Listed here are 7 point defects in crystals that contain oxygen together with their maximum atomic spin moment and gap between filled and empty levels. All values were obtained from optB88-vdW calculations carried out in VASP. The geometries come from an earlier relaxation with HSE06.

| crystal | crystal structure | defect | max. spin moment of an atom (μB) | gap between filled and empty levels (eV) |
|---|---|---|---|---|
| MgO2 | Pa-3 | Bi-doped, cell of 48 atoms | 0.388 | 1.18 |
| KZn2BBr2O3 | R32 | As-doped, cell of 36 atoms | 0.313 | 0.56 |
| SiO2 | I-42d | 25% Bi | 0.270 | 0.46 |
| Al4CO4 | Cmc2_1 | 12.5% Pb | 0.267 | 0.41 |
| LiH3C3N3ClO3 | R3m | S-doped, cell of 56 atoms | 0.506 | 0.37 |
| GeO2 | P3_121 | Bi-doped, cell of 27 atoms | 0.209 | 0.15 |
| MgAl2O4 | Cmcm | Zn-doped, cell of 70 atoms | 0.345 | 0.12 |

Of the crystals listed, Bi-doped MgO2 has the largest gap between filled and empty levels, at 1.18 eV, and Zn-doped MgAl2O4 has the smallest, at 0.12 eV. A trend linking the maximum atomic spin moment to the gap between filled and empty levels cannot be discerned among these values.